## Band gap and volume per atom of crystals that contain oxygen

Listed here are 12 crystals that contain oxygen together with their band gap and volume per atom, which were obtained from PBEsol calculations in GPAW.

\begin{tabular}{lrrr}
\hline
crystal & structure & band gap (eV) & volume per atom (Å³) \\
\hline
RbKAu2O4 & Amm2 & 1.37 & 20.6 \\
VTeO & Pmn2\_1 & 0.00 & 16.8 \\
InCu3O2 & R-3m & 0.00 & 15.4 \\
BaCaHf2O6 & P4/mmm & 3.54 & 14.0 \\
LuScTi2O7 & C2/m & 3.65 & 13.5 \\
Ce2YScO6 & P3m1 & 0.00 & 13.5 \\
Zr3HfO8 & Pm & 4.26 & 11.7 \\
CuSnO3 & R-3 & 0.00 & 11.3 \\
SrVO3 & cubic perovskite & 0.00 & 11.2 \\
CrPtO2 & C2/m & 0.00 & 10.8 \\
CoAsO3 & P4mm & 0.00 & 10.3 \\
Si3PbO8 & Immm & 2.05 & 9.4 \\
\hline
\end{tabular}

Within this set, the band gap does not follow the volume per atom in any obvious way.